**Mean nearest-neighbour distance, band gap, electron affinity and ionisation energy across a set of films with (100) faces that contain oxygen**

For 7 films with (100) faces that contain oxygen, we calculated the mean nearest-neighbour distance, band gap, electron affinity and ionisation energy with PBEsol, running Quantum ESPRESSO. Here is what came out.

| crystal | crystal structure | film | mean nearest-neighbour distance (Å) | band gap (eV) | electron affinity (eV) | ionisation energy (eV) |
|---|---|---|---|---|---|---|
| HfTiO4(100) | – | 8 Å, O at the surface | 1.895 | 3.06 | 3.830 | 6.887 |
| TiO2(100) | rutile | 9.2 Å | 1.845 | 2.41 | 5.289 | 7.700 |
| GeSnO4(100) | P-42_1m | 6.9 Å | 1.890 | 1.83 | 6.205 | 8.034 |
| ScAlO3(100) | C2/m | 6.2 Å | 1.829 | 4.48 | 2.147 | 6.628 |
| La2Si3N4O3(100) | P-42_1m | 7.8 Å | 1.754 | 1.72 | 2.175 | 3.897 |
| CaSO4(100) | Cmcm | 7.0 Å | 1.627 | 5.74 | 1.764 | 7.509 |
| MgZnCdO3(100) | Imm2 | 5.0 Å | 1.953 | 1.15 | 4.271 | 5.418 |

Of the crystals in the table, GeSnO4(100) has the largest electron affinity, at 6.205 eV, and CaSO4(100) the smallest, at 1.764 eV. Where the mean nearest-neighbour distance is larger, the electron affinity is usually larger too. Compare HfTiO4(100) with TiO2(100). The mean nearest-neighbour distance is larger for HfTiO4(100) (1.895 Å against 1.845 Å), but the electron affinity of HfTiO4(100) is smaller (3.830 eV against 5.289 eV). HfTiO4(100) and GeSnO4(100) have almost the same mean nearest-neighbour distance (1.895 Å and 1.890 Å), but their electron affinity differs clearly, 3.830 eV against 6.205 eV.